Using UPET at the PET-OMat-S level, we computed the Poisson's ratio and longitudinal speed of sound of 10 crystals of three elements. The table collects these results.

```
crystal          structure  Poisson's ratio  longitudinal speed of sound (km/s)
YSc2N3                C2/m             0.20                                 8.5
Ti2Nb3N5            I4/mmm             0.31                                 7.9
HfTi2N3               C2/c             0.27                                 7.2
TaCr4C5               R-3m             0.25                                 7.1
Si10GeSn                Cm             0.22                                 7.0
Si4Ge3C              P-43m             0.27                                 6.4
Co3SiGe               Cmcm             0.32                                 6.1
PbZrO3    cubic perovskite             0.29                                 5.7
PdPt3Ge4                Pm             0.35                                 4.0
CdHgS2                P3m1             0.36                                 3.5
```

Of the crystals in the table, CdHgS2 has the highest Poisson's ratio, 0.36, and YSc2N3 has the lowest, 0.20. In most cases, the crystal with the higher Poisson's ratio has the lower longitudinal speed of sound. A counterexample is found in Ti2Nb3N5 and Si10GeSn: 0.31 against 0.22 in Poisson's ratio, so Ti2Nb3N5 has the higher Poisson's ratio, but 7.9 km/s against 7.0 km/s in longitudinal speed of sound, so its longitudinal speed of sound is higher.